# Table of work function and density of states near the Fermi level for films with (11-20) faces that contain carbon

I calculated the work function and density of states near the Fermi level of 8 films with (11-20) faces that contain carbon with r2SCAN, using VASP, and collected the results in the following table. The crystal structures used here had been relaxed beforehand with PBEsol.

\begin{tabular}{lrrrr}
\hline
crystal & crystal structure & film & work function (eV) & DOS within 0.2 eV of the Fermi level (states/eV per atom) \\
\hline
TaVC(11-20) & P3m1 & 6.0 Å & 3.53 & 0.892 \\
Nb2CN(11-20) & P3m1 & 8.1 Å & 3.80 & 0.490 \\
Nb2CS(11-20) & P6\_3/mmc & 4.9 Å & 3.84 & 0.441 \\
ZrTiC2(11-20) & R-3m & 9.6 Å & 3.43 & 0.314 \\
Ge3C(11-20) & P-6m2 & 5.4 Å & 4.69 & 0.239 \\
NbSiC2(11-20) & P6\_3mc & 4.8 Å & 4.00 & 0.222 \\
TaSiC2(11-20) & R3m & 9.6 Å & 3.98 & 0.207 \\
Si4GeC(11-20) & P3m1 & 7.3 Å & 4.96 & 0.173 \\
\hline
\end{tabular}

The largest work function in the table was found for Si4GeC(11-20), at 4.96 eV, while the smallest work function was that of ZrTiC2(11-20), at 3.43 eV. When the crystals were compared, those with a larger work function mostly had a lower density of states near the Fermi level. The trend was broken by Nb2CN(11-20) and ZrTiC2(11-20): although the work function of Nb2CN(11-20) (3.80 eV) was larger than that of ZrTiC2(11-20) (3.43 eV), its density of states near the Fermi level (0.490 states/eV per atom) was higher than that of ZrTiC2(11-20) (0.314 states/eV per atom). The mean work function was 4.31 eV for the 3 crystals that contain silicon and 3.86 eV for the remaining ones.